The table below lists the minimum optical phonon frequency, bulk modulus and Young's modulus of 9 crystals of four elements, all of which were calculated with PET-MAD-S 1.6 in UPET.

```
crystal      structure  min. optical phonon at Γ (cm⁻¹)  bulk modulus (GPa)  Young's modulus (GPa)
NaInICl         P4/mmm                           -101.5               18.31                   17.9
ZnAg2SnS4       Pmn2_1                             27.5               56.83                   41.2
Al3Ga3Sb5P        P3m1                             31.6               54.74                   80.2
Mg2Zn3Te4S          Cm                             42.5               45.38                   52.2
BaNaGaF6          P312                             45.5               51.62                   56.2
Al2Ga2SbAs3        R3m                             48.5               61.94                   92.4
GaCuSeS            P-4                             53.7               70.49                   81.7
HfNb2MoC4         C2/m                             75.8              282.04                  398.7
Ti2VSiC2        P6_3mc                             96.0              183.46                  305.6
```

The highest Young's modulus in the table belongs to HfNb2MoC4 (398.7 GPa), and the lowest to NaInICl (17.9 GPa). On the whole, crystals with a higher minimum optical phonon frequency also tend to have a higher Young's modulus, although the trend is not without exceptions. Against this trend, Mg2Zn3Te4S combines a higher minimum optical phonon frequency than Al3Ga3Sb5P (42.5 cm⁻¹ versus 31.6 cm⁻¹) with a Young's modulus that is lower (52.2 GPa versus 80.2 GPa).

In the phonon table below, a negative frequency stands for an imaginary one, which means the structure is not stable in this form.